Here are 14 crystals that contain cobalt with their net spin moment per atom, degree of spin polarisation near the Fermi level and density of states near the Fermi level. These values come from optB86b-vdW calculations run in VASP. The crystal structures were relaxed beforehand with PBE, not with the method used for these values.

```
crystal   structure  net moment per atom (μB)  degree of spin polarisation (%)  DOS within 0.2 eV of the Fermi level (states/eV per atom)
FeCo3          Pmm2                      1.79                             65.8                                                      1.144
FeCoNi2        Pmm2                      1.38                             59.3                                                      0.761
Co4NiRh2       Imm2                      1.11                             31.9                                                      1.384
MnCoNi6      P4/mmm                      1.10                             64.8                                                      1.198
MnCoGe     P6_3/mmc                      1.02                             11.2                                                      0.788
CoNi2Pt        C2/m                      0.85                             72.1                                                      1.311
Co2Pt3Rh     P4/mmm                      0.79                             17.3                                                      1.383
CoCu        WC type                      0.77                             67.3                                                      1.050
CoRuH3         Cmcm                      0.42                             60.6                                                      0.735
CoPd3B2        Fmm2                      0.17                             30.5                                                      0.636
Al2CoNi      P4/mmm                      0.13                             12.9                                                      0.493
ZrCoH3         Cmcm                      0.12                              3.2                                                      0.426
Al2CoIr      P4/mmm                      0.06                             19.3                                                      0.320
Al2CoRh      P4/mmm                      0.05                             23.4                                                      0.363
```

Looking down the columns, crystals with a higher density of states near the Fermi level usually also show a larger net spin moment per atom. Co2Pt3Rh and FeCoNi2 go against the trend. The density of states near the Fermi level is higher for Co2Pt3Rh (1.383 states/eV per atom versus 0.761 states/eV per atom), but the net spin moment per atom of Co2Pt3Rh (0.79 μB) is smaller than that of FeCoNi2 (1.38 μB). If you sort by density of states near the Fermi level, Co4NiRh2 comes out on top with 1.384 states/eV per atom and Al2CoIr at the bottom with 0.320 states/eV per atom.